The following table holds calculated values. It gives the electron affinity, ionisation energy and band gap for 19 films that contain tin. The calculations used SCAN in VASP 6.6.1. All structures had already been relaxed with PBEsol. This is a different method from the one used for the values.

| crystal | crystal structure | film | electron affinity (eV) | ionisation energy (eV) | band gap (eV) |
|---|---|---|---|---|---|
| MgSnO3(0001) | R-3 | 18.8 Å | 3.035 | 6.5 | 3.5 |
| SnO2(0001) | P3_221 | 10.4 Å | 5.547 | 7.7 | 2.1 |
| CdGeSnO4(010) | – | 10 Å, Ge at the surface | 4.478 | 6.3 | 1.8 |
| SnS(010) | Pnma | 8.1 Å | 3.999 | 5.3 | 1.3 |
| SrSnS2(110) | – | 8 Å, Sn at the surface | 4.174 | 5.4 | 1.2 |
| GeSnO4(100) | Cmmm | 12.9 Å | 7.246 | 8.3 | 1.1 |
| SiGeSn2O8(010) | Cmm2 | 9.6 Å | 6.369 | 7.5 | 1.1 |
| Cd2SnO4(010) | – | 10 Å, Cd at the surface | 5.099 | 6.2 | 1.1 |
| GeSnN2(010) | Ima2 | 3.8 Å | 4.140 | 5.2 | 1.0 |
| SnPbTeS(11-20) | R3m | 8.6 Å | 3.646 | 4.6 | 1.0 |
| Sn3Se2O4(001) | – | 8 Å, Se at the surface | 5.289 | 6.2 | 0.9 |
| GeSn2Te2Se(11-20) | P3m1 | 4.3 Å | 3.838 | 4.7 | 0.9 |
| SnSe(110) | rock salt | 8.4 Å | 3.799 | 4.7 | 0.9 |
| PtSnS4(110) | Imma | 10.2 Å | 5.242 | 6.1 | 0.8 |
| Sn2TeS(11-20) | R-3m | 8.5 Å | 3.834 | 4.6 | 0.8 |
| Sn2Pb3Te3Se2(010) | Imm2 | 12.5 Å | 3.534 | 4.2 | 0.6 |
| Si3Sn(010) | Fmm2 | 19.2 Å, H-capped | 3.857 | 4.4 | 0.6 |
| SnPbTeSe(11-20) | R3m | 6.6 Å | 4.096 | 4.5 | 0.4 |
| SnTe(001) | rock salt | 15.7 Å | 3.843 | 4.0 | 0.2 |

- The highest ionisation energy belongs to GeSnO4(100). The lowest ionisation energy belongs to SnTe(001).
- In most cases, the crystal with the higher ionisation energy also has the larger band gap.
- Compare PtSnS4(110) with SnPbTeS(11-20). The ionisation energy is higher for PtSnS4(110) (6.1 eV against 4.6 eV). The band gap is smaller for PtSnS4(110) (0.8 eV against 1.0 eV). This runs against the tendency.